Computed density, volume per atom and formation energy for crystals of space group Pmm2 that contain germanium

We calculated the density, volume per atom and formation energy of 10 crystals of space group Pmm2 that contain germanium. The method was r2SCAN. The calculations ran in the unnamed plane-wave code. The mean atomic mass is not a result of the calculations. It follows from the formula.

| crystal | density (g/cm³) | volume per atom (Å³) | formation energy (eV/atom) | mean atomic mass (u) |
|---|---|---|---|---|
| ZrNbGe2O6 | 5.2 | 13.67 | -2.14 | 42.5 |
| Ni2SiGe | 7.4 | 12.16 | -0.25 | 54.5 |
| Hf3SiGe2Sn2O16 | 7.5 | 11.06 | -2.57 | 50.1 |
| Zr2WMoSi4Ge4 | 7.6 | 15.67 | -0.18 | 72.1 |
| TaGeSnC | 8.2 | 19.52 | 0.54 | 96.1 |
| Ti2Ta2Si3Ge | 8.3 | 15.35 | -0.37 | 76.8 |
| NbWSiGe | 9.9 | 15.89 | -0.08 | 94.4 |
| WMoSiGe | 10.3 | 15.34 | -0.01 | 95.1 |
| Zr2Hf4Ni3Pt3Ge6 | 10.7 | 17.99 | -0.94 | 116.3 |
| ZrHf5Ni3Pt3Ge6 | 11.2 | 17.94 | -0.93 | 121.2 |

As a rule, a higher mean atomic mass goes with a larger volume per atom in this table. An exception is WMoSiGe. Its mean atomic mass of 95.1 u is higher than the 72.1 u of Zr2WMoSi4Ge4. Its volume per atom of 15.34 Å³ is smaller than the 15.67 Å³ of Zr2WMoSi4Ge4.